Listed below are the outward shift of the neighbours and maximum shift of a host atom of 11 silicon vacancies in crystals that contain tin, as obtained from calculations at the PBEsol level with VASP 6.6.1.

```
crystal    crystal structure                                      defect  mean outward shift of neighbours (Å)  max. shift of a host atom (Å)
Mg2SiSnN4                I-4                Si vacancy, cell of 39 atoms                                  0.40                            0.4
Si5Ge3Sn4                 Cm  Si vacancy (site 1 of 5), cell of 35 atoms                                 −0.42                            0.6
Si5GeSnC5               P3m1  Si vacancy (site 2 of 5), cell of 35 atoms                                  0.39                            0.4
Si5Sn                   P3m1  Si vacancy (site 1 of 5), cell of 23 atoms                                 −0.36                            0.9
Si6GeSn3                 R3m  Si vacancy (site 5 of 6), cell of 29 atoms                                 −0.43                            1.3
Si6GeSn                   Pm  Si vacancy (site 2 of 6), cell of 31 atoms                                  0.25                            0.9
Si7GeSn2                Imm2  Si vacancy (site 4 of 7), cell of 29 atoms                                 −0.59                            2.3
SiGe2Sn                 Pmm2                Si vacancy, cell of 31 atoms                                 −0.33                            0.5
Si3SnO8                 Cmmm  Si vacancy (site 1 of 2), cell of 23 atoms                                  0.15                            0.3
Si4GeSn3                 R3m  Si vacancy (site 3 of 4), cell of 31 atoms                                 −0.25                            0.4
SiSn                    Imm2  Si vacancy (site 1 of 3), cell of 29 atoms                                 −0.29                            0.5
```

The data suggest an inverse tendency: where the outward shift of the neighbours is larger, the maximum shift of a host atom is usually smaller. The Si vacancy in Si6GeSn and the Si vacancy in SiGe2Sn go against this tendency. The Si vacancy in Si6GeSn has the larger outward shift of the neighbours of the two (0.25 Å against −0.33 Å). Yet its maximum shift of a host atom is larger: 0.9 Å against 0.5 Å.

Another departure is seen for the Si vacancy in Mg2SiSnN4 relative to the Si vacancy in Si3SnO8, where a larger outward shift of the neighbours of 0.40 Å, against 0.15 Å, is accompanied by a maximum shift of a host atom that is larger (0.4 Å as opposed to 0.3 Å for the Si vacancy in Si3SnO8). The maximum shift of a host atom ranges from 0.3 Å for the Si vacancy in Si3SnO8 to 2.3 Å for the Si vacancy in Si7GeSn2.